## Results for crystals that contain selenium: effective hole mass and effective electron mass

The table lists the effective hole mass and effective electron mass of 8 crystals that contain selenium, calculated with r2SCAN in GPAW. All crystal structures had been relaxed with r2SCAN+D3(BJ) before these calculations. The mean atomic mass in the table was obtained from the chemical formula and was not a result of the calculations.

| crystal | hole mass (mₑ) | mean atomic mass (u) | electron mass (mₑ) |
|---|---|---|---|
| In2TeSe (P3m1) | 0.18 | 109.1 | 0.10 |
| GaSe (R3m) | 0.32 | 74.3 | 0.14 |
| HfSe2 (CdI2 type) | 0.32 | 112.1 | 0.49 |
| Zr2HfSe6 (R-3) | 0.55 | 92.8 | 0.51 |
| WSeS (P6_3mc) | 0.71 | 98.3 | 0.51 |
| WSeS (P-3m1) | 0.75 | 98.3 | 0.54 |
| HfSeS (P3m1) | 0.33 | 96.5 | 0.58 |
| NbSeSBr2 (C2/m) | 1.82 | 72.7 | 1.34 |

The largest effective electron mass in the set belonged to NbSeSBr2, at 1.34 mₑ, while In2TeSe had the smallest effective electron mass, at 0.10 mₑ. Crystals with a larger effective hole mass generally had a larger effective electron mass, although the trend was not strict.

Compared with HfSeS, WSeS (P6_3mc) had a larger effective hole mass (0.71 mₑ against 0.33 mₑ) but a smaller effective electron mass (0.51 mₑ against 0.58 mₑ), contrary to the trend. A mean effective electron mass of 0.74 mₑ was found for the 4 crystals that contain sulfur, against 0.31 mₑ for the others.